Calculated distance to the site's neighbours, change in volume per atom and substitution energy, manganese-doped crystals that contain carbon

Calculated values of distance to the site's neighbours, change in volume per atom and substitution energy for 6 manganese-doped crystals that contain carbon are given below. All runs used SevenNet-l3i5 in SevenNet.

```
crystal   crystal structure                      defect  mean distance to neighbours (Å)  change in volume (%)  substitution energy (eV)
NbC               rock salt  Mn-doped, cell of 32 atoms                            2.192                  −1.1                     2.379
TiTa2C3              I4/mmm  Mn-doped, cell of 30 atoms                            2.206                  −0.4                     3.136
ZrTa4C5                R-3m  Mn-doped, cell of 40 atoms                            2.246                  −1.2                     3.380
Al2Fe6C              P4/mmm  Mn-doped, cell of 36 atoms                            1.910                   0.3                    −0.052
TaNbC2                 R-3m  Mn-doped, cell of 28 atoms                            2.192                  −1.0                     2.382
Hf2TiCN2              P-3m1  Mn-doped, cell of 24 atoms                            2.208                   0.0                     3.286
```

Crystals with a larger distance to the site's neighbours mostly had a higher substitution energy as well. Mn-doped ZrTa4C5 came out with the highest substitution energy (3.380 eV), while Mn-doped Al2Fe6C had the lowest substitution energy (−0.052 eV).

The defect energies were calculated for neutral defects, with atoms exchanged with the pure elements.